### Calculated density, elastic constant C44 and elastic constant C12 of crystals of two elements

For 16 crystals of two elements, the table gives the density, elastic constant C44 and elastic constant C12 as r2SCAN+rVV10 calculations in VASP 6.6.1 yield them.

| crystal | structure | density (g/cm³) | C44 (GPa) | C12 (GPa) |
|---|---|---|---|---|
| WO3 | P4/nmm | 6.94 | 61.7 | 203.5 |
| AlNi | CsCl type | 6.10 | 137.6 | 150.4 |
| NbB2 | P6/mmm | 6.80 | 214.9 | 132.0 |
| HfAg3 | Cu3Au type | 11.40 | 45.8 | 113.5 |
| Zr2Pd | I4/mmm | 8.06 | 66.2 | 90.2 |
| CdF2 | fluorite | 6.41 | 26.2 | 80.5 |
| Al2Cu | antifluorite | 4.16 | 71.1 | 71.2 |
| PdBi2 | I4/mmm | 11.74 | 13.4 | 59.8 |
| PtSe2 | CdI2 type | 9.19 | 24.7 | 57.5 |
| HgS | zinc blende | 7.49 | 20.8 | 56.8 |
| SiGe7 | P-43m | 4.98 | 70.1 | 50.9 |
| HC | P-3m1 | 1.71 | 6.1 | 42.7 |
| HgTe | zinc blende | 7.79 | 20.0 | 37.8 |
| CoCl2 | R-3m | 3.53 | 6.7 | 31.9 |
| HgCl | I4/mmm | 7.27 | 9.4 | 24.1 |
| PbSe | rock salt | 8.18 | 18.2 | 12.8 |

WO3 has the highest elastic constant C12 in the table, 203.5 GPa, and PbSe the lowest, 12.8 GPa. On the whole, the elastic constant C44 grows with the elastic constant C12: where the elastic constant C12 is higher, the elastic constant C44 is mostly higher too. Compare CdF2 with SiGe7: the elastic constant C12 of CdF2, 80.5 GPa, exceeds that of SiGe7, 50.9 GPa, yet the elastic constant C44 of CdF2, 26.2 GPa, is lower than the 70.1 GPa of SiGe7. The comparison of HC with PbSe gives a further counterexample. Here HC has the higher elastic constant C12 (42.7 GPa against 12.8 GPa), and its elastic constant C44 nonetheless is lower (6.1 GPa against 18.2 GPa). Of the crystals in the table, 3 contain mercury. Their mean elastic constant C12 is 39.6 GPa, against 84.4 GPa for the remainder.